# Indium-doped crystals: distance to the site's neighbours and gap between filled and empty levels

For 8 indium-doped crystals, I calculated the distance to the site's neighbours and gap between filled and empty levels with PBEsol, using VASP. The values are collected below.

| crystal | crystal structure | defect | mean distance to neighbours (Å) | gap between filled and empty levels (eV) |
|---|---|---|---|---|
| CaMgS2 | R-3m | In-doped, cell of 28 atoms | 2.7667 | 0.1 |
| YZnGaO4 | R3m | In-doped, cell of 28 atoms | 2.1353 | 0.0 |
| SrCd2As2 | P-3m1 | In-doped, cell of 30 atoms | 2.7393 | 0.0 |
| BAs | zinc blende | In-doped, cell of 54 atoms | 2.4021 | 0.9 |
| Si3Ge3N8 | R3 | In-doped, cell of 28 atoms | 2.0895 | 0.0 |
| MgCdTe2 | R3m | In-doped, −2% biaxial strain in the (0001) plane, cell of 28 atoms | 2.9002 | 0.0 |
| AlAs | zinc blende | In-doped, cell of 32 atoms | 2.6058 | 1.3 |
| GaAlAs2 | R3m | In-doped, cell of 28 atoms | 2.6004 | 0.7 |

In-doped AlAs and In-doped GaAlAs2 are practically equal in distance to the site's neighbours (2.6058 Å, 2.6004 Å) yet differ clearly in gap between filled and empty levels (1.3 eV, 0.7 eV). In this set of crystals, the distance to the site's neighbours and the gap between filled and empty levels do not appear to be related in any clear way. Of the crystals listed, 4 contain arsenic. Their mean gap between filled and empty levels is 0.7 eV, while the others have a mean of 0.0 eV.